### Calculated electron affinity and band gap of films that contain scandium

In this section we turn to 11 films that contain scandium, whose electron affinity and band gap were calculated with LAK using VASP and are set out in the table below. The crystal structures used here had been relaxed beforehand with PBEsol.

```
crystal              crystal structure                     film  electron affinity (eV)  band gap (eV)
ScInO3(100)                       C2/m                   11.5 Å                    3.85           2.59
YSc4N5(110)                       I4/m                   15.3 Å                    3.36           0.81
ScTlSe2(11-20)                    R-3m                    3.9 Å                    3.39           2.43
Sc2GaN3(10-10)                   P-3m1                   10.8 Å                    3.12           1.35
Sc5Al3In2N10(11-20)                  –   8 Å, In at the surface                    3.30           0.51
ScIn2N3(110)                         –  11 Å, Sc at the surface                    2.76           0.96
Y2ScAlO6(11-20)                  P-6m2                    5.3 Å                    1.78           3.35
ScAlInN3(010)                     Imm2                    8.9 Å                    2.40           2.09
ScAlN2(010)                       C2/m                    4.5 Å                    3.24           0.68
ScInN2(110)                     P4/mmm                    9.1 Å                    3.28           0.64
Sc2AlN3(001)                      Immm                   18.3 Å                    2.49           1.12
```

If one sets the electron affinity against the band gap, no consistent pattern emerges for these crystals. Of the crystals listed, Y2ScAlO6(11-20) has the largest band gap, 3.35 eV, and Sc5Al3In2N10(11-20) the smallest, at 0.51 eV.